The following table gives 10 crystals that contain lithium together with their birefringence, density, electronic permittivity and minimum direct gap, as obtained from PBEsol calculations run in the unnamed plane-wave code. Calculations of this kind do not tell us whether all of these crystals can actually be made, and some of them exist only on paper.

```
crystal      structure  birefringence, extraordinary less ordinary index  density (g/cm³)  electronic relative permittivity  minimum direct gap (eV)
LiGaSiSe4          I-4                                            0.0410            4.125                              6.23                     2.71
ThLi2N2            P-3                                           -0.3989            7.117                              7.13                     2.25
LiAl3As2Se2      P-4m2                                           -0.1733            3.599                              6.95                     1.76
Li2GaInS4          I-4                                            0.0732            3.222                              5.09                     2.53
LiTaO2        P6_3/mmc                                           -1.1578            9.702                              7.71                     1.92
LiH2N              I-4                                            0.0190            1.238                              2.82                     3.46
LiNbO3            P4mm                                           -0.1699            3.952                              4.73                     2.62
Li2PtH6          Fm-3m                                            0.0000            4.955                              4.42                     4.30
LiTaCu2Se4       P-42m                                           -0.4343            5.423                              5.77                     1.93
Cs2LiLaF6        Fm-3m                                            0.0000            4.897                              2.50                     6.80
```

At one end of the range is LiTaO2, whose density is highest in the table at 9.702 g/cm³, and at the other end is LiH2N, whose density is lowest, at 1.238 g/cm³. As a rule, though not without exceptions, the crystals whose birefringence is higher have a lower density. Li2PtH6 and LiAl3As2Se2 are an example that does not fit. Although the birefringence of Li2PtH6 is higher (0.0000, versus -0.1733 for LiAl3As2Se2), its density is higher (4.955 g/cm³, versus 3.599 g/cm³).